The band gaps shown in the table for 12 crystals of space group Pm that contain nitrogen are not measured but computed, using PBE as implemented in VASP. The structures used here were not relaxed with the same method but had been relaxed beforehand with PBEsol. The column for mean atomic mass stands apart from the rest, because it is determined by the formula rather than obtained from the calculations.

```
crystal       mean atomic mass (u)  band gap (eV)
AlIn2SbN2                     67.7          0.000
Zr2TaVC2N2                    58.3          0.000
Al2Ga4Sb2PN3                  54.1          0.000
Zr2NbCN2                      52.6          0.000
HfSiGeN4                      47.9          2.056
HfSi4PbN8                     43.6          1.056
Ti3Nb2Cr3N8                   37.3          0.000
Al5In3N8                      37.0          1.644
Al2GaInN4                     36.8          1.886
ZrHfSi4N8                     35.3          2.289
Al2InBN4                      29.5          2.298
Si5GeN8                       23.2          4.103
```

The table suggests that the mean atomic mass runs against the band gap, so that a larger band gap generally goes along with a lower mean atomic mass. HfSiGeN4 and Ti3Nb2Cr3N8 run against this tendency. HfSiGeN4 has the larger band gap (2.056 eV against 0.000 eV), while its mean atomic mass of 47.9 u is higher than the 37.3 u of Ti3Nb2Cr3N8. A mean band gap of 2.376 eV is found for the 4 crystals that contain silicon, against 0.728 eV for all the rest.

It is worth remembering that PBE usually gives band gaps that are smaller than those measured.